## Distance to the site's neighbours and substitution energy across point defects in crystals that contain ruthenium

We calculate the distance to the site's neighbours and substitution energy of 16 point defects in crystals that contain ruthenium with r2SCAN+rVV10, running the unnamed code, and collect the results in this table.

| crystal | crystal structure | defect | mean distance to neighbours (Å) | substitution energy (eV) |
|---|---|---|---|---|
| VRu | CsCl type | Mo-doped, cell of 32 atoms | 2.74 | 1.0 |
| Al8CoCuRu2 | P4/mmm | Fe-doped, cell of 48 atoms | 2.48 | 1.1 |
| Ru | hcp | Be-doped, cell of 36 atoms | 2.66 | 0.6 |
| RuSi | CsCl type | Ag-doped, cell of 32 atoms | 2.59 | 4.2 |
| Co4RuSi10 | Immm | Pd-doped, cell of 30 atoms | 2.47 | 0.4 |
| LuRu2Si2 | I4/mmm | Ge-doped, cell of 25 atoms | 2.42 | 0.7 |
| Al4RhRu3 | Im-3m | Ni-doped, cell of 32 atoms | 2.56 | 0.8 |
| ZrRu | CsCl type | Mn-doped, cell of 32 atoms | 2.83 | 0.9 |
| RuO2 | P4_2/mnm | Mo-doped, cell of 24 atoms | 1.93 | -2.6 |
| TiRu | CsCl type | Fe-doped, cell of 32 atoms | 2.62 | 1.3 |
| RuP2 | Pnnm | Co-doped, cell of 24 atoms | 2.30 | 0.8 |
| NiIr2RuSi8 | Cmmm | Zn-doped, cell of 24 atoms | 2.50 | 2.6 |
| Mg3Sc2Ru | P4/mmm | Ca-doped, cell of 54 atoms | 3.25 | 0.3 |
| Sr2RuO4 | I4/mmm | N-doped, cell of 35 atoms | 1.80 | 4.2 |
| RuMo | WC type | W-doped, cell of 36 atoms | 2.73 | 0.1 |
| AlRu | CsCl type | Bi-doped, cell of 32 atoms | 2.81 | 2.6 |

The substitution energy and the distance to the site's neighbours show no clear relation in this table.

Each defect energy describes a neutral defect whose atoms come from or go to the pure elements.